Quantum ESPRESSO calculations with LDA give the volume per atom, transverse speed of sound and band gap of the 18 crystals that contain arsenic listed here. Mean atomic masses derive from the chemical formulas, not from the calculations. With LDA, volumes usually come out slightly small and densities slightly high compared with measurement.

```
crystal,volume per atom (Å³),transverse speed of sound (km/s),band gap (eV),mean atomic mass (u)
Ba2AsCl (R-3m),33.7,1.969,0.8,96.26
AlIn2As3 (P-3m1),20.6,2.127,0.0,80.23
La4Sb3As (Pm-3m),31.6,2.313,0.0,124.48
In3As2P (I-4m2),26.5,2.314,0.0,87.55
La4SbAs3 (Pm-3m),29.2,2.502,0.0,112.77
La4As3P (Pm-3m),27.5,2.699,0.0,101.42
Al4Sb3As (P3m1),26.9,2.715,0.3,68.52
Al4Sb3As (P-43m),26.8,2.773,0.8,68.52
La4AsP3 (Pm-3m),26.6,2.871,0.0,90.44
LaSc3As4 (Pm-3m),21.7,3.073,0.0,71.68
Al4SbAs3 (P-43m),23.8,3.092,0.6,56.81
Y4As3P (Pm-3m),22.7,3.274,0.0,76.42
AlAs (zinc blende),22.4,3.300,1.3,50.95
NbAs (I4_1md),16.9,3.395,0.0,83.91
ScAs (rock salt),19.2,3.428,0.0,59.94
Al2AsP (R-3m),16.7,3.535,0.0,39.96
Y4AsP3 (Pm-3m),21.9,3.576,0.0,65.43
NbAs (WC type),16.9,3.657,0.0,83.91
```

A larger volume per atom tends to go with a lower transverse speed of sound. Counter to this, the transverse speed of sound of La4AsP3 (2.871 km/s) is higher than that of AlIn2As3 (2.127 km/s), although La4AsP3 has the larger volume per atom (26.6 Å³ against 20.6 Å³). NbAs (WC type) has the highest transverse speed of sound (3.657 km/s), Ba2AsCl the lowest (1.969 km/s).